With r2SCAN in the unnamed code, the formation energy and volume per atom were calculated for 16 crystals that contain lithium. The table collects the results. The mean atomic mass is not a result of the calculations. It follows directly from the chemical formula.

```
crystal       structure  mean atomic mass (u)  formation energy (eV/atom)  volume per atom (Å³)
LiAlSi           P4/nmm                  20.7                     -0.1731                  17.8
KLiNb2O6             R3                  32.8                     -2.7311                  12.5
Sr4Ca2Li3Pt3         P1                  86.4                     -0.5284                  31.1
Li2F          CdI2 type                  11.0                     -1.9908                  11.8
LiY6Al            P-6m2                  70.9                     -0.0117                  28.5
Li4CuAuSb2          R3m                  66.5                     -0.5254                  16.6
LiTaO3           P4/mbm                  47.2                     -2.8460                  11.3
Li4VCO6              C2                  15.6                     -2.1815                   9.7
NaLiBi2O6           R32                  54.4                     -1.2430                  12.6
KLiMnCl6           P312                  34.9                     -1.6082                  26.2
LiMg14Hf           Amm2                  32.9                      0.0563                  22.2
LiTaNbAgO6           R3                  48.5                     -2.4870                  11.6
LiSbSeS              Pm                  59.9                     -0.7255                  23.6
LiTa2AgSe6           R3                  95.1                     -0.7090                  22.8
LiGePb         P6_3/mmc                  95.6                     -0.0230                  22.5
LiTaO3             R-3c                  47.2                     -2.9334                  10.6
```

At the top end of the formation energy range stands LiMg14Hf with 0.0563 eV/atom. The bottom end is LiTaO3 (R-3c) with -2.9334 eV/atom. Crystals with a higher formation energy mostly have a larger volume per atom as well, though the rule does not hold for every pair. One exception is LiAlSi: its formation energy is higher than that of KLiMnCl6 (-0.1731 eV/atom against -1.6082 eV/atom), yet its volume per atom is smaller, at 17.8 Å³ against 26.2 Å³. The 6 crystals that contain oxygen have a mean formation energy of -2.4037 eV/atom. For the others, the mean is -0.6239 eV/atom.